### Computed mean nearest-neighbour distance, maximum zone-centre phonon frequency without LO shift and minimum optical phonon frequency of selected crystals of space group I4/mmm

This table gives the mean nearest-neighbour distance, maximum zone-centre phonon frequency without LO shift and minimum optical phonon frequency of 13 crystals of space group I4/mmm, as obtained from SevenNet-0 calculations carried out in SevenNet 0.13.0. The mean atomic mass in the table is not a result of the calculations. It follows directly from the chemical formula.

| crystal | mean nearest-neighbour distance (Å) | max. phonon at Γ, no LO shift (cm⁻¹) | min. optical phonon at Γ (cm⁻¹) | mean atomic mass (u) |
|---|---|---|---|---|
| LaC2 | 1.74 | 1668 | 185 | 54 |
| Ba3Sc2O5F2 | 2.33 | 672 | 39 | 52 |
| Hf2Ta5C7 | 2.24 | 621 | 49 | 96 |
| Mg6HgO7 | 2.10 | 597 | -200 | 33 |
| Mg6CdO7 | 2.10 | 586 | 77 | 26 |
| Mg5Cd2O7 | 2.12 | 574 | 63 | 33 |
| Mg6ZnO7 | 2.12 | 571 | 97 | 23 |
| Ba3SeO2 | 2.73 | 291 | -107 | 87 |
| Fe4CoNi3 | 2.52 | 289 | 90 | 57 |
| MnNi4Ge3 | 2.53 | 252 | -98 | 63 |
| Ni5Au3 | 2.64 | 219 | -50 | 111 |
| Na5Br4F | 2.71 | 209 | -99 | 45 |
| Co2NiPt | 2.57 | 208 | 122 | 93 |

The maximum zone-centre phonon frequency without LO shift is highest for LaC2 (1668 cm⁻¹) and lowest for Co2NiPt (208 cm⁻¹). Looking down the table, one sees that the mean nearest-neighbour distance mostly runs opposite to the maximum zone-centre phonon frequency without LO shift: crystals with a higher maximum zone-centre phonon frequency without LO shift usually have a smaller mean nearest-neighbour distance. A comparison of Ba3Sc2O5F2 with Mg6CdO7 runs against this tendency: Ba3Sc2O5F2 has a higher maximum zone-centre phonon frequency without LO shift (672 cm⁻¹ against 586 cm⁻¹), and yet its mean nearest-neighbour distance, 2.33 Å, is larger than the 2.10 Å of Mg6CdO7. The series Mg6ZnO7 571 cm⁻¹, Mg6CdO7 586 cm⁻¹, Mg6HgO7 597 cm⁻¹ differs in a single element, taken from successive rows of one group, and the maximum zone-centre phonon frequency without LO shift grows steadily along it. For the 4 crystals that contain nickel, the mean maximum zone-centre phonon frequency without LO shift comes to 242 cm⁻¹. The other crystals give a mean of 643 cm⁻¹. The frequencies below zero in the table are imaginary frequencies, written with a minus sign by convention. They tell us that the structure is not stable in the form in which it was computed.